Numerical results for crystals of space group P4_2nm: volume per atom and net spin moment per atom

Calculations with PBE+U in VASP gave the volume per atom and net spin moment per atom of 11 crystals of space group P4_2nm, which the table reports.

```
crystal	volume per atom (Å³)	net moment per atom (μB)
CoAgSbF6	15.75	0.333
VFeAgF6	14.14	0.667
NaCrPdF6	13.55	0.000
InNiCuF6	13.32	0.233
NaMnCuF6	13.16	0.333
VMnBiO6	12.19	0.435
LiFeRhF6	11.96	0.444
VCrBiO6	11.71	0.000
LiCoRhF6	11.64	0.333
LiMnCuF6	11.38	0.333
MnCrSnO6	10.75	0.556
```

Within this table, knowing the net spin moment per atom of a crystal does not indicate its volume per atom. The mean net spin moment per atom is 0.185 μB among the 3 crystals that contain chromium and 0.389 μB among the others.